For 8 crystals of space group I4/mmm the table gives density and maximum atomic spin moment. The numbers were calculated with HSE06, run in the unnamed plane-wave code.

| crystal | density (g/cm³) | max. spin moment of an atom (μB) |
|---|---|---|
| La2NiS4 | 5.10 | 1.4 |
| Ba2Fe2Se2Cl2O | 5.17 | 3.6 |
| Ba2Fe2H2Se2O | 5.42 | 3.5 |
| Ba2Fe2Se2OF2 | 5.70 | 3.5 |
| La2NiSe4 | 6.24 | 1.3 |
| La2NiO4 | 7.10 | 1.7 |
| CoPd8 | 11.37 | 2.6 |
| Fe2PdPt5 | 16.88 | 3.8 |

Sorting by maximum atomic spin moment does not put the density in any recognisable order.